Computed band gaps for crystals that contain indium

Listed below are the band gaps of 14 crystals that contain indium, as calculated with PBE+D4 in VASP 6.6.1. The geometries used here had been obtained beforehand by relaxation with PBE+D3(BJ). It should be kept in mind that the mean atomic mass follows from the formula and is not a calculated result.

| crystal | band gap (eV) | mean atomic mass (u) |
|---|---|---|
| GaInS2 (R3m) | 0.943 | 62.17 |
| InS (P-6m2) | 0.770 | 73.44 |
| Ga3InSe3S (P3m1) | 0.572 | 74.12 |
| Ga2In2Se3S (P3m1) | 0.574 | 79.76 |
| Ga3InSe4 (P3m1) | 0.606 | 79.98 |
| GaIn2Se2S (Cm) | 0.621 | 81.56 |
| Ga6In6TeSe9S2 (P31m) | 0.555 | 83.74 |
| In2SeS (P3m1) | 0.523 | 85.17 |
| GaIn3Se3S (Cm) | 0.506 | 85.39 |
| In3Se2S (Cm) | 0.466 | 89.08 |
| In4Se3S (P3m1) | 0.398 | 91.03 |
| In2Se3 (R-3m) | 0.000 | 93.31 |
| In8Te2Se3S3 (P3m1) | 0.153 | 94.18 |
| InSbTe3 (R3m) | 0.000 | 123.88 |

Across the table, a larger band gap mostly coincides with a lower mean atomic mass. Counter to the trend, GaIn2Se2S shows a mean atomic mass of 81.56 u, which is higher than the 74.12 u found for Ga3InSe3S, even though GaIn2Se2S has the larger band gap (0.621 eV against 0.572 eV).